## Computed volume per atom, Debye temperature and formation energy for crystals of three elements

This table lists 9 crystals of three elements. For each one it gives the volume per atom, Debye temperature and formation energy. All values were calculated with PET-OMat-S in UPET.

| crystal | structure | volume per atom (Å³) | elastic Debye temperature (K) | formation energy (eV/atom) |
|---|---|---|---|---|
| MoCS | Cmc2_1 | 11.8 | 654.71 | 0.33 |
| TiCrN | P3m1 | 10.9 | 585.92 | -0.87 |
| TaNbP2 | P4/mmm | 16.3 | 384.39 | -0.50 |
| Hf3WSi8 | Amm2 | 15.8 | 381.29 | -0.39 |
| Ni2PdPt | P4mm | 13.2 | 331.00 | -0.02 |
| NiCu2Ag | P2/m | 13.0 | 325.83 | 0.14 |
| Mn2PdIr | P4/mmm | 14.7 | 314.68 | -0.17 |
| MnZnS2 | Cm | 21.2 | 307.49 | -0.68 |
| SrAg2As2 | P4/nmm | 22.7 | 192.99 | -0.44 |

The Debye temperature and the volume per atom mostly pull in opposite directions. The crystals with the higher Debye temperature tend to have the smaller volume per atom. But look at TaNbP2 and NiCu2Ag. TaNbP2 has the higher Debye temperature, 384.39 K against 325.83 K. Yet its volume per atom is larger: 16.3 Å³ against 13.0 Å³. For the Debye temperature, the two ends are MoCS at 654.71 K and SrAg2As2 at 192.99 K.